Density, mean nearest-neighbour distance and band gap of crystals that contain magnesium

The density, mean nearest-neighbour distance and band gap of 9 crystals that contain magnesium are listed in the table below. All values were calculated at the PBEsol level with the unnamed plane-wave code.

\begin{tabular}{lrrr}
\hline
crystal & density (g/cm³) & mean nearest-neighbour distance (Å) & band gap (eV) \\
\hline
Mg2In3Cd3 (P1) & 6.81 & 3.10 & 0.0 \\
MgGeO3 (R-3) & 4.92 & 1.90 & 3.9 \\
MgAgN (P6\_3/mmc) & 5.82 & 2.29 & 0.0 \\
Mg5ZnTe6 (P-31m) & 5.21 & 2.91 & 0.0 \\
MgCoSn2O4 (Cm) & 5.69 & 2.05 & 0.0 \\
MgO (R-3m) & 3.55 & 2.11 & 4.0 \\
CaMg2Sb2 (P-3m1) & 3.97 & 2.92 & 0.7 \\
MgZn7 (P-6m2) & 6.81 & 2.72 & 0.0 \\
MgMnGe (P4/nmm) & 5.34 & 2.56 & 0.0 \\
\hline
\end{tabular}

Crystals with a higher density tend to have a smaller band gap. A deviation is observed for MgGeO3 compared with CaMg2Sb2. Its density is higher (4.92 g/cm³ against 3.97 g/cm³), but its band gap (3.9 eV) is larger than that of CaMg2Sb2 (0.7 eV).